### Crystals that contain antimony compared by maximum zone-centre phonon frequency without LO shift, mean nearest-neighbour distance and elastic constant C12

Here we compare maximum zone-centre phonon frequency without LO shift, mean nearest-neighbour distance and elastic constant C12 for 11 crystals that contain antimony. The values come from calculations with MACE-MPA-0, run in MACE.

```json
[
  {"crystal": "AlIn2Sb2P (P3m1)", "max. phonon at Γ, no LO shift (cm⁻¹)": 384.2, "mean nearest-neighbour distance (Å)": 2.6132, "C12 (GPa)": 35},
  {"crystal": "Zr2AlRh4Sb (R-3m)", "max. phonon at Γ, no LO shift (cm⁻¹)": 338.2, "mean nearest-neighbour distance (Å)": 2.6640, "C12 (GPa)": 238},
  {"crystal": "Al2Ga2Sb3As (R3m)", "max. phonon at Γ, no LO shift (cm⁻¹)": 324.8, "mean nearest-neighbour distance (Å)": 2.6065, "C12 (GPa)": 34},
  {"crystal": "Y2Mg3Sb4 (P-43m)", "max. phonon at Γ, no LO shift (cm⁻¹)": 231.8, "mean nearest-neighbour distance (Å)": 2.9648, "C12 (GPa)": 32},
  {"crystal": "Mg2CdSb2 (P-3m1)", "max. phonon at Γ, no LO shift (cm⁻¹)": 222.8, "mean nearest-neighbour distance (Å)": 2.9396, "C12 (GPa)": 38},
  {"crystal": "Mn2CoCuSb2 (P-4m2)", "max. phonon at Γ, no LO shift (cm⁻¹)": 217.6, "mean nearest-neighbour distance (Å)": 2.5541, "C12 (GPa)": 53},
  {"crystal": "La2MoSbS2 (P-4m2)", "max. phonon at Γ, no LO shift (cm⁻¹)": 216.6, "mean nearest-neighbour distance (Å)": 2.8575, "C12 (GPa)": 83},
  {"crystal": "Hg3Sb2P4 (P-43m)", "max. phonon at Γ, no LO shift (cm⁻¹)": 203.2, "mean nearest-neighbour distance (Å)": 2.6728, "C12 (GPa)": 39},
  {"crystal": "Ga2InSb3 (R3)", "max. phonon at Γ, no LO shift (cm⁻¹)": 199.9, "mean nearest-neighbour distance (Å)": 2.7101, "C12 (GPa)": 35},
  {"crystal": "Ge3Sb4 (P31c)", "max. phonon at Γ, no LO shift (cm⁻¹)": 196.0, "mean nearest-neighbour distance (Å)": 2.7148, "C12 (GPa)": 28},
  {"crystal": "Pt6PbSb (P4/mmm)", "max. phonon at Γ, no LO shift (cm⁻¹)": 140.7, "mean nearest-neighbour distance (Å)": 2.8771, "C12 (GPa)": 175}
]
```

Compare elastic constant C12 with mean nearest-neighbour distance. No clear pattern emerges in this table. Elastic constant C12 spans from 28 GPa for Ge3Sb4 to 238 GPa for Zr2AlRh4Sb. So Zr2AlRh4Sb has the highest elastic constant C12 and Ge3Sb4 the lowest elastic constant C12.